### Calculated mean nearest-neighbour distance and surface energy for films that contain cobalt

What follows is a table of 9 films that contain cobalt. For each, the mean nearest-neighbour distance and surface energy come from calculations with MEAM, carried out in LAMMPS.

| crystal | crystal structure | film | mean nearest-neighbour distance (Å) | surface energy (J/m²) |
|---|---|---|---|---|
| CoCu3(111) | Cu3Au type | 8.2 Å | 2.5004 | 1.282 |
| CoCu4(100) | C2/m | 7.3 Å | 2.4952 | 1.444 |
| Al3CoNi2(100) | Cmmm | 4.0 Å | 2.4481 | 1.455 |
| CoPd(100) | C2/m | 4.4 Å | 2.5172 | 1.818 |
| Co3Pd(110) | Pmmm | 6.2 Å | 2.4756 | 1.995 |
| FeCo(010) | Cmmm | 11.9 Å | 2.4229 | 2.218 |
| Co6Pd(100) | C2/m | 7.8 Å | 2.4473 | 2.326 |
| Fe2Co(110) | Cmme | 3.5 Å | 2.3512 | 2.360 |
| Fe4Co(100) | C2/m | 17.1 Å | 2.4393 | 2.363 |

No crystal here exceeds Fe4Co(100) in surface energy, which reaches 2.363 J/m², and none falls below CoCu3(111), at 1.282 J/m². Crystals with a higher surface energy tend to have a smaller mean nearest-neighbour distance. One exception is CoPd(100). Its surface energy of 1.818 J/m² is higher than the 1.444 J/m² of CoCu4(100), but its mean nearest-neighbour distance, at 2.5172 Å, is larger than that of CoCu4(100), at 2.4952 Å. Of the crystals in the table, 3 contain iron. Their mean surface energy is 2.314 J/m², against 1.720 J/m² for the others.